Effective hole mass and band gap of crystals of four elements

For 14 crystals of four elements I have computed the effective hole mass and band gap with r2SCAN+D3(BJ), using the unnamed code. The results are collected in the table below. The mean atomic mass is derived from the formula of each crystal and not from the calculations.

```
crystal       structure  hole mass (mₑ)  mean atomic mass (u)  band gap (eV)
H4CSN2           P2_1/c             3.3                   9.5          4.686
SiGeSn2O8           P-1             1.4                  38.8          2.505
YSc2InN4           P2/m             0.4                  43.7          1.186
Ca2TaSbO6          I4/m             0.4                  47.9          1.758
SrZnSO             Cmcm             0.7                  50.3          2.942
GaAg2BS4            I-4             0.8                  53.1          2.188
In2Cu2SeS3           C2             0.3                  66.5          0.335
Nb2SeS3Br4           Cm             1.9                  68.1          1.426
BiSb2AsS6            Cm             1.2                  72.0          1.025
Zn2AlAgSe4        I-42m             0.4                  72.7          1.726
Ga3In3Te4Se2         Cm             0.4                 101.8          0.897
AlGa2In3Sb6          Cm             0.1                 103.5          0.395
BiSbS2I2         Pmn2_1             0.6                 108.1          1.912
BiSbTeSe2            Cm             0.4                 123.3          0.487
```

The effective hole mass ranges from 0.1 mₑ for AlGa2In3Sb6 to 3.3 mₑ for H4CSN2. On the whole, crystals with a larger band gap also have a larger effective hole mass, although the rule is not without exceptions. Consider Ca2TaSbO6 and BiSb2AsS6. The band gap is 1.758 eV for Ca2TaSbO6 and 1.025 eV for BiSb2AsS6, so Ca2TaSbO6 has the larger band gap. Its effective hole mass, however, is smaller: 0.4 mₑ, as against 1.2 mₑ. I have separated the 4 crystals that contain indium from the rest. Their mean effective hole mass is 0.3 mₑ, against 1.1 mₑ for the others.